### Calculated gap between filled and empty levels and maximum atomic spin moment for point defects in crystals that contain nitrogen

Here we look at 6 point defects in crystals that contain nitrogen. The table shows their gap between filled and empty levels and maximum atomic spin moment. We calculated these values with HSE03, using VASP. The structures used here were not relaxed with the same method. They were relaxed beforehand with PBEsol.

```
crystal	crystal structure	defect	gap between filled and empty levels (eV)	max. spin moment of an atom (μB)
MgSiN2	Pna2_1	25% Al	0.0	0.157
Y2AlN3	R3	N vacancy (next to 1 Al and 3 Y), cell of 23 atoms	0.3	0.180
Al2GaN3	P3m1	Hg-doped, cell of 24 atoms	0.0	0.243
Al5GaN6	P3m1	C-doped, cell of 48 atoms	0.0	0.349
CsCSN	Pnma	12.5% B	1.4	0.446
GaAl3N4	P3m1	Fe-doped, cell of 32 atoms	2.9	4.004
```

A pattern appears when we sort by maximum atomic spin moment. As the maximum atomic spin moment becomes larger, the gap between filled and empty levels mostly becomes larger. Some crystals may break the pattern. Take C-doped Al5GaN6 and the N vacancy in Y2AlN3 as a counterexample. Their maximum atomic spin moment values are 0.349 μB and 0.180 μB. Their gap between filled and empty levels values are 0.0 eV and 0.3 eV. So C-doped Al5GaN6 has the larger maximum atomic spin moment, but its gap between filled and empty levels is smaller.